## Calculated surface energy and mean nearest-neighbour distance for films that contain oxygen

The table lists the surface energy and mean nearest-neighbour distance of 20 films that contain oxygen, calculated with PET-OMat-S in UPET 0.3.1.

```
crystal         crystal structure    film  surface energy (J/m²)  mean nearest-neighbour distance (Å)
SiGeO4(001)               P-42_1m  16.7 Å                    2.3                                 1.81
Ti2O(10-10)             CdI2 type   7.7 Å                    2.1                                 2.08
ZrTiO4(001)                  P2_1  15.4 Å                    2.1                                 1.98
Mg2CdO3(10-10)              P-3m1   5.4 Å                    2.0                                 1.98
RuWO4(100)                P-42_1m   4.8 Å                    1.5                                 1.90
CoPtO2(11-20)                R-3m   4.2 Å                    1.4                                 1.92
NaScO2(11-20)                R-3m   9.4 Å                    1.4                                 2.12
LaLuY2O6(010)                  Cm   5.5 Å                    1.3                                 2.15
CrO2(100)                P4_2/mnm  11.0 Å                    1.2                                 1.88
HfSnO4(110)                I4_1md   9.7 Å                    1.2                                 2.03
In2WO6(001)              P4_2/mnm   9.6 Å                    1.1                                 1.99
LiTaO3(11-20)                 R3c  10.3 Å                    1.1                                 1.91
Ti3O5(001)                   Cmcm   5.0 Å                    1.0                                 1.87
LiNbO3(11-20)                 R3c  10.4 Å                    0.9                                 1.90
Sr2CuO3(010)                 Immm   7.8 Å                    0.9                                 2.12
CdTiO3(10-11)                 R-3  13.0 Å                    0.9                                 1.94
In2Ge2O7(110)                C2/m  10.6 Å                    0.8                                 1.85
RbLaO2(11-20)                R-3m   7.5 Å                    0.6                                 2.41
VPO4(100)                     I-4  10.5 Å                    0.6                                 1.61
LaAsO3(001)                P2_1/m  18.2 Å                    0.4                                 1.94
```

RbLaO2(11-20) has the largest mean nearest-neighbour distance in the table, and VPO4(100) has the smallest mean nearest-neighbour distance. Ordering the crystals by surface energy does not produce a recognizable trend in the mean nearest-neighbour distance.